Calculated mean nearest-neighbour distance and Fermi velocity of crystals that contain gallium

Each row of the table below is one of 9 crystals that contain gallium. The columns give the mean nearest-neighbour distance and Fermi velocity, which we calculated with r2SCAN in GPAW.

```
crystal	structure	mean nearest-neighbour distance (Å)	mean Fermi velocity (×10⁵ m/s)
GaN	WC type	2.158	5.03
GaInSe2	R-3m	2.841	5.81
LiGaPd2	Heusler	2.602	6.70
GaP	rock salt	2.566	8.15
KZn2Ga	F-43m	3.017	8.17
GaInSb2	R-3m	2.913	8.95
GaSi	wurtzite	2.385	9.04
ZnGa2Pt	P-3m1	2.560	9.08
GaPb	NiAs type	2.870	10.47
```

The mean nearest-neighbour distance was largest for KZn2Ga at 3.017 Å and smallest for GaN at 2.158 Å. We also compared the mean nearest-neighbour distance with the Fermi velocity, but in this table the two showed no clear relation. With a mean nearest-neighbour distance of 2.841 Å, GaInSe2 was almost level with GaPb at 2.870 Å. The Fermi velocity, however, was 5.81 ×10⁵ m/s for GaInSe2 and 10.47 ×10⁵ m/s for GaPb.